Films that contain palladium compared by net spin moment per atom and density of states near the Fermi level

Using GPAW 26.7.0 with PBEsol, we computed the net spin moment per atom and density of states near the Fermi level of 17 films that contain palladium. The table summarizes the results.

```
crystal          crystal structure                    film  net moment per atom (μB)  DOS within 0.2 eV of the Fermi level (states/eV per atom)
Ni5Pd(001)                    P2/m                  18.3 Å                       0.6                                                      1.698
Ni2Pd(010)                    Immm                   8.8 Å                       0.6                                                      1.653
NiPd(001)                        –  9 Å, Pd at the surface                       0.5                                                      1.486
Ni2CuPd(001)                     –  9 Å, Cu at the surface                       0.4                                                      1.455
CoPd(11-20)                WC type                   4.0 Å                       1.1                                                      1.385
Co3Pd2(001)                   C2/m                   4.1 Å                       1.3                                                      1.326
FeNi2Pd2Pt(100)                 C2                   6.5 Å                       0.9                                                      1.167
Co2Pd(100)                    Immm                   5.2 Å                       1.4                                                      1.076
Co3CuPd2(100)                    –  8 Å, Cu at the surface                       1.0                                                      1.073
FeCoPd(110)                   I4mm                   9.7 Å                       1.6                                                      1.063
CoPdGe(100)                 P4/nmm                   7.1 Å                       0.3                                                      1.057
Fe2CoPd(001)                  Cmcm                   6.1 Å                       2.0                                                      1.026
FePd(11-20)                   R-3m                   6.7 Å                       1.7                                                      0.998
Co3Pd(110)                    Pmmm                   8.3 Å                       1.4                                                      0.987
Fe2PdPt(100)                I4/mmm                   5.7 Å                       1.7                                                      0.889
MnPdGe(10-10)                P-62m                   4.1 Å                       1.3                                                      0.574
Mn2PdPt(110)                  Pmmm                   8.9 Å                       2.2                                                      0.466
```

In this set, the density of states near the Fermi level is highest for Ni5Pd(001) (1.698 states/eV per atom) and lowest for Mn2PdPt(110) (0.466 states/eV per atom). On the whole, entries whose density of states near the Fermi level is higher show a smaller net spin moment per atom. Compare CoPd(11-20) and CoPdGe(100): CoPd(11-20) has the higher density of states near the Fermi level, 1.385 states/eV per atom against 1.057 states/eV per atom, yet its net spin moment per atom of 1.1 μB is larger than the 0.3 μB found for CoPdGe(100). The density of states near the Fermi level of FeCoPd(110) is 1.063 states/eV per atom and that of CoPdGe(100) is 1.057 states/eV per atom, nearly equal, but the net spin moments per atom differ clearly, 1.6 μB versus 0.3 μB.